For 12 crystals that contain potassium, volume per atom and density were calculated with revPBE in SIESTA. The table sums up what came out. The mean atomic mass in the table is not a calculated result. It follows directly from the formula.

\begin{tabular}{lrrr}
\hline
crystal & volume per atom (Å³) & mean atomic mass (u) & density (g/cm³) \\
\hline
KNbO3 (cubic perovskite) & 13.3 & 36 & 4.5 \\
KNbO3 (R3m) & 13.8 & 36 & 4.3 \\
K4ZnP2 (R-3m) & 35.5 & 41 & 1.9 \\
KNaTaNbO6 (Pmmm) & 13.0 & 43 & 5.5 \\
KLiTa2O6 (R3) & 13.0 & 50 & 6.4 \\
CsKF2 (R-3m) & 24.7 & 53 & 3.5 \\
KAlTeS (Pmm2) & 33.6 & 56 & 2.8 \\
K3Sb (P6\_3/mmc) & 45.8 & 60 & 2.2 \\
KLaHf2O6 (Amm2) & 14.5 & 63 & 7.2 \\
K4HgAs2 (R-3m) & 39.3 & 72 & 3.1 \\
K3Bi (P6\_3/mmc) & 48.3 & 82 & 2.8 \\
KLaTe2 (R-3m) & 41.1 & 108 & 4.4 \\
\hline
\end{tabular}

Taking the 5 crystals that contain oxygen as one group, their mean volume per atom is 13.5 Å³, while the rest of the table averages 38.3 Å³. In most cases a larger volume per atom goes along with a lower density.

Compare KLaTe2 with KAlTeS: KLaTe2 has the larger volume per atom, 41.1 Å³ against 33.6 Å³, and still its density is higher, 4.4 g/cm³ against 2.8 g/cm³. For KLaTe2, the heavier atoms (108 u on average, versus 56 u for KAlTeS) are what make it denser, even though each atom takes up more space than in KAlTeS.